Calculated density of states near the Fermi level and net spin moment per atom of films that contain manganese

For 9 films that contain manganese we compute the density of states near the Fermi level and net spin moment per atom with PBE, using CP2K, and collect the results in the table below. The geometries rest on PBEsol, with which we relax each crystal before the calculations reported here.

| crystal | crystal structure | film | DOS within 0.2 eV of the Fermi level (states/eV per atom) | net moment per atom (μB) |
|---|---|---|---|---|
| La2MnGa3Cd3(111) | – | 10 Å, Cd at the surface | 0.931 | 0.4 |
| Y5Mn5Al3Pb2(100) | – | 10 Å, Pb at the surface | 0.895 | 0.9 |
| HfMnAu(001) | – | 12 Å, Mn at the surface | 0.685 | 1.5 |
| SrMn2As2(11-20) | P-3m1 | 4.0 Å | 0.668 | 1.4 |
| MnFe3B4(001) | – | 8 Å, Mn at the surface | 0.560 | 1.0 |
| MnAl2Pt3(110) | – | 13 Å, Mn at the surface | 0.481 | 0.7 |
| MgMn2AlGe2(001) | – | 12 Å, Mg at the surface | 0.403 | 0.6 |
| La2MnGa3Ge3(111) | – | 10 Å, Ge at the surface | 0.306 | 0.3 |
| MgMnS2(001) | – | 10 Å, Mn at the surface | 0.086 | 1.2 |

Across the table, the density of states near the Fermi level and the net spin moment per atom vary without a recognizable pattern. For the net spin moment per atom, HfMnAu(001) marks the upper end of the table at 1.5 μB, and La2MnGa3Ge3(111) marks the lower end at 0.3 μB.